Here we collect calculated band gap and mean nearest-neighbour distance for 13 crystals of space group R3m. The calculations used r2SCAN-L and were run in VASP.

```json
[
  {"crystal": "MgSe", "band gap (eV)": 3.18, "mean nearest-neighbour distance (Å)": 2.562},
  {"crystal": "Cu3AsSe3S", "band gap (eV)": 0.00, "mean nearest-neighbour distance (Å)": 2.331},
  {"crystal": "MgTe", "band gap (eV)": 3.02, "mean nearest-neighbour distance (Å)": 2.785},
  {"crystal": "AgCSN", "band gap (eV)": 2.40, "mean nearest-neighbour distance (Å)": 1.548},
  {"crystal": "CuCSN", "band gap (eV)": 2.27, "mean nearest-neighbour distance (Å)": 1.473},
  {"crystal": "BaPH", "band gap (eV)": 0.99, "mean nearest-neighbour distance (Å)": 1.905},
  {"crystal": "BaSbH", "band gap (eV)": 0.59, "mean nearest-neighbour distance (Å)": 2.178},
  {"crystal": "ZrHf2N2", "band gap (eV)": 0.00, "mean nearest-neighbour distance (Å)": 2.273},
  {"crystal": "MgS", "band gap (eV)": 3.97, "mean nearest-neighbour distance (Å)": 2.434},
  {"crystal": "TaNbCN", "band gap (eV)": 0.00, "mean nearest-neighbour distance (Å)": 2.193},
  {"crystal": "B5SbAs4", "band gap (eV)": 0.85, "mean nearest-neighbour distance (Å)": 2.086},
  {"crystal": "CdSnAsP", "band gap (eV)": 0.00, "mean nearest-neighbour distance (Å)": 2.539},
  {"crystal": "Cu3AsSeS3", "band gap (eV)": 0.00, "mean nearest-neighbour distance (Å)": 2.297}
]
```

Knowing the mean nearest-neighbour distance of a crystal in this table tells you little about its band gap. Compare MgSe and CdSnAsP. Their mean nearest-neighbour distances are almost equal, 2.562 Å and 2.539 Å, while the band gap is 3.18 eV for MgSe and 0.00 eV for CdSnAsP.